## Crystals of four elements compared by Debye temperature, Young's modulus and density

The table covers 11 crystals of four elements. For each one it lists the Debye temperature, Young's modulus and density, as calculated in UPET 0.3.1 with PET-OMat-S.

| crystal | structure | elastic Debye temperature (K) | Young's modulus (GPa) | density (g/cm³) |
|---|---|---|---|---|
| ScVB2O6 | R-3 | 724.9 | 203.9 | 3.60 |
| TaCr2CN2 | P3m1 | 718.8 | 504.2 | 9.81 |
| TaNbAl2O8 | Imm2 | 580.6 | 228.8 | 5.92 |
| TiCo6Si3Ge3 | P3m1 | 562.1 | 280.6 | 7.27 |
| MnCoSn2O6 | R3 | 493.2 | 185.9 | 6.20 |
| AlNi2Cu3O6 | C2/m | 473.8 | 144.4 | 5.52 |
| ZrNi6Si3Ge3 | P-6m2 | 435.3 | 180.4 | 7.32 |
| FeCoNiPt | P4/mmm | 390.9 | 236.4 | 12.35 |
| CaTi2PbO6 | Pmm2 | 363.3 | 93.4 | 5.36 |
| Li2Y2MgSn | P-6m2 | 275.8 | 56.1 | 3.80 |
| CuAgP2Se2 | Pmc2_1 | 233.4 | 51.1 | 5.02 |

- A higher Young's modulus usually goes with a higher Debye temperature in this table. This is a tendency, and it has exceptions.
- The tendency does not hold everywhere. Take TiCo6Si3Ge3 and ScVB2O6: TiCo6Si3Ge3 has the higher Young's modulus, 280.6 GPa against 203.9 GPa, but its Debye temperature of 562.1 K is lower than the 724.9 K of ScVB2O6.
- FeCoNiPt and MnCoSn2O6 likewise do not follow the tendency. With 236.4 GPa, FeCoNiPt has the higher Young's modulus (compared with 185.9 GPa for MnCoSn2O6), but the Debye temperature of FeCoNiPt is lower, 390.9 K as opposed to 493.2 K.
- The highest Young's modulus in the table belongs to TaCr2CN2, at 504.2 GPa, and the lowest to CuAgP2Se2, at 51.1 GPa.